# Results for point defects in crystals that contain carbon, distance to the site's neighbours, change in volume per atom and maximum gap near the Fermi level

Below, the distance to the site's neighbours, change in volume per atom and maximum gap near the Fermi level of 12 point defects in crystals that contain carbon are shown. These values were obtained from PBE calculations in GPAW 26.7.0.

| crystal | crystal structure | defect | mean distance to neighbours (Å) | change in volume (%) | max. gap near the Fermi level (eV) |
|---|---|---|---|---|---|
| ZnGeSeC | I2_12_12_1 | 25% Ga, +3% biaxial strain in the (100) plane | 2.04 | 0.34 | 0.254 |
| GeSiC2 | R3m | In-doped, cell of 28 atoms | 2.21 | 2.89 | 0.287 |
| ZrSiC2 | P3m1 | 11.1% Ga | 2.15 | 1.16 | 0.372 |
| Al2CS | R3m | Br-doped, cell of 28 atoms | 2.62 | 1.50 | 0.827 |
| Al4C3 | C2/m | Pb-doped, +1.2% biaxial strain in the (11-20) plane, cell of 28 atoms | 2.23 | 2.31 | 1.013 |
| SnC | zinc blende | 25% B | 1.75 | -17.19 | 1.095 |
| Ti2Si3C5 | P3m1 | V-doped, cell of 30 atoms | 1.93 | -0.89 | 1.117 |
| Si4SnC5 | I-4m2 | Sb-doped, cell of 50 atoms | 2.10 | -0.14 | 1.151 |
| Si4GeC5 | P3m1 | Ga-doped, cell of 40 atoms | 2.02 | 0.29 | 1.308 |
| Si3C5 | P-43m | B-doped, cell of 32 atoms | 1.73 | -2.56 | 1.369 |
| SiC | P6_3mc | Sb-doped, +1.2% biaxial strain in the (0001) plane, cell of 32 atoms | 2.07 | 0.98 | 1.993 |
| NaLiC2 | Imm2 | Ca-doped, cell of 32 atoms | 2.54 | 2.53 | 2.994 |

The distance to the site's neighbours ranges from 1.73 Å for B-doped Si3C5 to 2.62 Å for Br-doped Al2CS. Crystals with a larger distance to the site's neighbours mostly have a larger change in volume per atom as well. This is a tendency, not a strict rule. Against this tendency, the change in volume per atom of Br-doped Al2CS (1.50 %) is smaller than that of In-doped GeSiC2 (2.89 %), although Br-doped Al2CS has a larger distance to the site's neighbours (2.62 Å against 2.21 Å). A further exception is given by Sb-doped Si4SnC5 and ZnGeSeC with 25% Ga. The distance to the site's neighbours of Sb-doped Si4SnC5 is larger, 2.10 Å compared with 2.04 Å. Its change in volume per atom, however, is smaller: -0.14 % for Sb-doped Si4SnC5, 0.34 % for ZnGeSeC with 25% Ga. Nearly equal distance to the site's neighbours does not mean equal change in volume per atom here. SnC with 25% B has 1.75 Å and -17.19 %. B-doped Si3C5 has 1.73 Å and -2.56 %.